### Point defects in crystals that contain calcium: gap between filled and empty levels and maximum atomic spin moment

Below are 7 point defects in crystals that contain calcium. For each one the table gives the gap between filled and empty levels and maximum atomic spin moment, as calculated with PBE in Quantum ESPRESSO 7.5.

| crystal | crystal structure | defect | gap between filled and empty levels (eV) | max. spin moment of an atom (μB) |
|---|---|---|---|---|
| CaClF | P6_3/mmc | H interstitial, cell of 25 atoms | 1.844 | 0.62 |
| Ca2NCl | P-3m1 | C-doped, cell of 36 atoms | 0.612 | 0.56 |
| CaMoO4 | I4_1/a | 6.25% N | 0.542 | 0.50 |
| Ca3PCl3 | Pm-3m | Cl vacancy, cell of 27 atoms | 0.534 | 0.04 |
| SrCaW2O8 | I-4 | Ta-doped, cell of 24 atoms | 0.000 | 0.16 |
| Na3CaYSe4 | P-43m | Y vacancy, cell of 35 atoms | 0.000 | 0.32 |
| CaV2O6 | C2/m | Ca interstitial, cell of 28 atoms | 0.000 | 0.35 |

Of all entries, the H interstitial in CaClF has the largest maximum atomic spin moment at 0.62 μB, and the Cl vacancy in Ca3PCl3 has the smallest maximum atomic spin moment at 0.04 μB. On the whole, gap between filled and empty levels and maximum atomic spin moment go together here: where the gap between filled and empty levels is larger, the maximum atomic spin moment is usually larger too. Exceptions exist. Take the Cl vacancy in Ca3PCl3: its gap between filled and empty levels, 0.534 eV, is larger than that of the Y vacancy in Na3CaYSe4, 0.000 eV. Yet its maximum atomic spin moment, 0.04 μB, is smaller than that of the Y vacancy in Na3CaYSe4, 0.32 μB. CaMoO4 with 6.25% N and the Cl vacancy in Ca3PCl3 have nearly the same gap between filled and empty levels (0.542 eV and 0.534 eV), but their maximum atomic spin moment differs clearly: 0.50 μB against 0.04 μB.